**Table of volume per atom and degree of spin polarisation near the Fermi level for crystals of four elements**

The table below lists the volume per atom and degree of spin polarisation near the Fermi level of 8 crystals of four elements, as I calculated them with AM05 in SIESTA 5.4.2.

```
crystal     structure  volume per atom (Å³)  degree of spin polarisation (%)
Ti2FeRuO6          R3                10.159                             92.6
AlFeBi2O6        C2/m                11.020                             59.2
CrInCN         P4/mmm                11.246                             58.0
TaRuPb2O6        Pmm2                12.812                             29.3
Ba2TaRuO6       Fm-3m                13.152                             32.1
CaCoNiP2        I-4m2                13.690                             22.2
V2Sb2P3Cl3       Pmm2                22.049                             44.0
Sr2FeWSe6       Fm-3m                24.098                             13.5
```

Where the volume per atom is larger, the degree of spin polarisation near the Fermi level tends to be lower. I note V2Sb2P3Cl3 and TaRuPb2O6 as one departure from the rule. The volume per atom of V2Sb2P3Cl3 (22.049 Å³) is larger than that of TaRuPb2O6 (12.812 Å³), and still its degree of spin polarisation near the Fermi level, 44.0 %, is higher than 29.3 %. A mean volume per atom of 11.786 Å³ is found for the 4 crystals that contain oxygen, against 17.771 Å³ for the remaining ones. The volume per atom ranges from 10.159 Å³ for Ti2FeRuO6 to 24.098 Å³ for Sr2FeWSe6.